### Computed mean nearest-neighbour distance and formation energy for crystals of space group Pmn2_1

Listed are 8 crystals of space group Pmn2_1 with their mean nearest-neighbour distance and formation energy, each calculated with PET-OMat-S in UPET.

<table>
<tr><th>crystal</th><th>mean nearest-neighbour distance (Å)</th><th>formation energy (eV/atom)</th></tr>
<tr><td>ScNbGe2</td><td>2.66</td><td>−0.5616</td></tr>
<tr><td>GaAlAs2</td><td>2.48</td><td>−0.4017</td></tr>
<tr><td>HfNiSi2</td><td>2.47</td><td>−0.5445</td></tr>
<tr><td>ZrNiSi2</td><td>2.46</td><td>−0.6252</td></tr>
<tr><td>TiNiSi2</td><td>2.43</td><td>−0.5380</td></tr>
<tr><td>ZnCu2GeS4</td><td>2.29</td><td>−0.4583</td></tr>
<tr><td>Co2SeC</td><td>2.00</td><td>0.1470</td></tr>
<tr><td>MgGeB2C</td><td>1.94</td><td>0.3133</td></tr>
</table>

As a tendency, crystals whose formation energy is higher have a smaller mean nearest-neighbour distance. An exception is GaAlAs2: its formation energy is higher than that of ZrNiSi2 (−0.4017 eV/atom against −0.6252 eV/atom), yet its mean nearest-neighbour distance is larger (2.48 Å against 2.46 Å). Along the series TiNiSi2 −0.5380 eV/atom, ZrNiSi2 −0.6252 eV/atom, HfNiSi2 −0.5445 eV/atom, in which one element moves down its group, the formation energy does not change in one direction. In the table, the highest formation energy belongs to MgGeB2C (0.3133 eV/atom) and the lowest formation energy to ZrNiSi2 (−0.6252 eV/atom). Averaged over the 3 crystals that contain silicon, the formation energy is −0.5692 eV/atom, against −0.1923 eV/atom for the rest.